## Crystals that contain strontium: band gaps

The table lists the band gaps of 8 crystals that contain strontium, calculated with rSCAN in VASP. The structures were relaxed beforehand with PBEsol. Mean atomic masses are taken from the formulas, not from the calculations.

```
crystal      structure  mean atomic mass (u)  band gap (eV)
SrCa3O4          Pm-3m                  34.0          3.861
Sr2ZrTiO6        Fm-3m                  41.0          2.892
BaSrMn2O6        P-6m2                  43.1          1.067
Sr2CdMoS6         I4/m                  57.6          0.000
SrAs             P-62m                  81.3          0.322
SrYPt4C4          F222                 100.5          0.000
SrTe         rock salt                 107.6          1.996
SrEuAgAuAs2       P3m1                 115.7          0.000
```

In most cases, the crystals with the larger band gap have the lower mean atomic mass. Exceptions exist. For SrTe, the band gap is 1.996 eV and the mean atomic mass 107.6 u, for Sr2CdMoS6 they are 0.000 eV and 57.6 u, so the band gap of SrTe is larger while its mean atomic mass is higher.